**Band gaps for a set of crystals that contain oxygen**

For 7 crystals that contain oxygen, the band gaps were calculated with PBEsol using Quantum ESPRESSO 7.5. The results are given in the table. Prior to these calculations, the crystal structures were relaxed with rev-vdW-DF2. The column of mean atomic masses follows from the formulas and requires no calculation of the crystals.

```json
[
  {"crystal": "WSiGe2O8", "structure": "P3", "band gap (eV)": 3.1, "mean atomic mass (u)": 40},
  {"crystal": "Mg2CdPbO4", "structure": "P4mm", "band gap (eV)": 0.2, "mean atomic mass (u)": 54},
  {"crystal": "WCl2O2", "structure": "Pmc2_1", "band gap (eV)": 1.8, "mean atomic mass (u)": 57},
  {"crystal": "Hf2WSiO8", "structure": "P3m1", "band gap (eV)": 0.0, "mean atomic mass (u)": 58},
  {"crystal": "ZnSn2O3", "structure": "P4/nmm", "band gap (eV)": 0.0, "mean atomic mass (u)": 58},
  {"crystal": "PbTiO3", "structure": "P4mm", "band gap (eV)": 1.7, "mean atomic mass (u)": 61},
  {"crystal": "PbZrO3", "structure": "P4mm", "band gap (eV)": 2.2, "mean atomic mass (u)": 69}
]
```

In this set of crystals, the band gap does not follow the mean atomic mass in any clear way. With mean atomic mass values of 57 u and 58 u, WCl2O2 and ZnSn2O3 are nearly identical in this respect, yet their band gap values, 1.8 eV and 0.0 eV, differ clearly.